Computed minimum direct gap and mean nearest-neighbour distance for crystals of four elements

The table lists the minimum direct gap and mean nearest-neighbour distance of 9 crystals of four elements, as calculated with revPBE in SIESTA. Calculations of this kind leave open whether all of these crystals can be made, and some of them exist only on paper.

```
crystal     structure  minimum direct gap (eV)  mean nearest-neighbour distance (Å)
KLaHf2O6         Amm2                     3.77                               2.2141
BeCd2HgSe4         Pm                     0.57                               2.4980
In4TeSe2S          Cm                     0.32                               2.8477
CaLa2SnO6         R-3                     3.89                               2.2039
Li2NbSbO6          R3                     2.56                               1.9981
La2HgSnO6         R-3                     1.66                               2.2070
Ba2HfTiO6       Fm-3m                     2.32                               2.2102
ZrZnCu2S4         I-4                     1.40                               2.3816
SnPbTeS           R3m                     0.52                               3.0534
```

Of the listed crystals, SnPbTeS has the largest mean nearest-neighbour distance, at 3.0534 Å, and Li2NbSbO6 the smallest, at 1.9981 Å. Crystals with a larger mean nearest-neighbour distance mostly have a smaller minimum direct gap. An exception is seen for KLaHf2O6 and La2HgSnO6: KLaHf2O6 has the larger mean nearest-neighbour distance of the two (2.2141 Å against 2.2070 Å), yet its minimum direct gap is larger (3.77 eV against 1.66 eV). A similar mean nearest-neighbour distance, 2.2141 Å for KLaHf2O6 and 2.2102 Å for Ba2HfTiO6, is accompanied by a clearly different minimum direct gap: 3.77 eV and 2.32 eV respectively.